For each of 7 crystals that contain nickel, the formation energy and Fermi velocity were calculated with PBEsol using GPAW and are given in the table below.

| crystal | formation energy (eV/atom) | mean Fermi velocity (×10⁵ m/s) |
|---|---|---|
| MnFeNi2 (Pmmm) | -0.041 | 2.261 |
| NiAg (CsCl type) | 0.304 | 2.339 |
| HfVNi2 (P4/mmm) | -0.195 | 2.478 |
| CoNiSiGe (Pmmm) | -0.245 | 4.599 |
| Ni2AuBi (Heusler) | 0.100 | 5.291 |
| NiIrSi2 (Pmm2) | -0.573 | 5.408 |
| YNi (CsCl type) | -0.365 | 6.483 |

NiAg has the highest formation energy in the table, 0.304 eV/atom, and NiIrSi2 the lowest, -0.573 eV/atom. Crystals with a higher Fermi velocity mostly have a lower formation energy. One exception is Ni2AuBi against HfVNi2: Ni2AuBi has the higher Fermi velocity (5.291 ×10⁵ m/s against 2.478 ×10⁵ m/s), yet its formation energy is higher (0.100 eV/atom against -0.195 eV/atom).